# Point defects in crystals that contain silicon: calculated maximum atomic spin moment and gap between filled and empty levels

The table below gives the maximum atomic spin moment and gap between filled and empty levels for 13 point defects in crystals that contain silicon. All values were obtained from AM05 calculations carried out in SIESTA 5.4.2. All calculations were performed on structures that had previously been relaxed with PBEsol.

```
crystal    crystal structure                                                              defect  max. spin moment of an atom (μB)  gap between filled and empty levels (eV)
SiO2                    P2_1                          Si vacancy (site 1 of 2), cell of 35 atoms                              0.92                                      0.93
AlCuSi2O6               C2/c                                          Ge-doped, cell of 40 atoms                              0.38                                      0.49
ZrHfSi2O8              I-4m2                                          Bi-doped, cell of 36 atoms                              0.27                                      0.42
SnSiO4                  Cmmm  N-doped, +0.8% biaxial strain in the (001) plane, cell of 24 atoms                              0.62                                      0.33
MgZnSiO4                Imma                                          Sb-doped, cell of 28 atoms                              0.48                                      0.22
Y2SiGeO7                  Cm                                        Si vacancy, cell of 54 atoms                              1.10                                      0.11
YNbSi2O8                 I-4                                           P-doped, cell of 24 atoms                              0.59                                      0.10
CaFeSi2O6               C2/c                                                             4.17% N                              3.75                                      0.09
HfSiO4                 F-43m                                        Hf vacancy, cell of 23 atoms                              0.83                                      0.05
Ge2SiN4               P2_1/m                                        Si vacancy, cell of 27 atoms                              0.82                                      0.00
Al2SiO5                 Pnma                          Al vacancy (4-fold site), cell of 31 atoms                              0.77                                      0.00
Si3Ge3N8                  Pm                                                            6.25% Se                              0.30                                      0.00
SiGeO4                  Cmmm                      12.5% N, +2% biaxial strain in the (001) plane                              0.80                                      0.00
```

With a maximum atomic spin moment of 3.75 μB, CaFeSi2O6 with 4.17% N stands at the upper end of the range, while Bi-doped ZrHfSi2O8, at 0.27 μB, marks the lower end. The gap between filled and empty levels does not follow the maximum atomic spin moment in any clear way across the table.